Here we compare 13 crystals with the fcc structure by their elastic constant C11, elastic constant C12, elastic constant C44 and mean nearest-neighbour distance. Every value comes from an LDA calculation in GPAW.

| crystal | C11 (GPa) | C12 (GPa) | C44 (GPa) | mean nearest-neighbour distance (Å) |
|---|---|---|---|---|
| Pb | 60.35 | 48.54 | 21.5 | 3.442 |
| Li | 17.88 | 13.73 | 11.9 | 3.000 |
| Re | 612.35 | 299.71 | 237.9 | 2.725 |
| Au | 213.93 | 184.25 | 40.1 | 2.879 |
| In | 49.55 | 52.23 | 10.3 | 3.253 |
| Mn | 468.95 | 266.07 | 201.9 | 2.426 |
| Rh | 496.84 | 221.50 | 219.9 | 2.659 |
| Ir | 674.72 | 271.87 | 293.7 | 2.690 |
| Sc | 80.32 | 48.23 | 38.7 | 3.161 |
| Sn | 58.73 | 60.41 | 17.8 | 3.310 |
| Cu | 231.03 | 166.09 | 98.6 | 2.494 |
| Ag | 165.78 | 125.45 | 57.9 | 2.829 |
| Fe | 514.65 | 263.76 | 289.1 | 2.391 |

The mean nearest-neighbour distance ranges from 2.391 Å for Fe up to 3.442 Å for Pb. Where the mean nearest-neighbour distance is larger, the elastic constant C44 tends to be lower. Compare Re with Cu. The mean nearest-neighbour distance is larger for Re, 2.725 Å against 2.494 Å, and still the elastic constant C44 of Re is higher: 237.9 GPa against 98.6 GPa.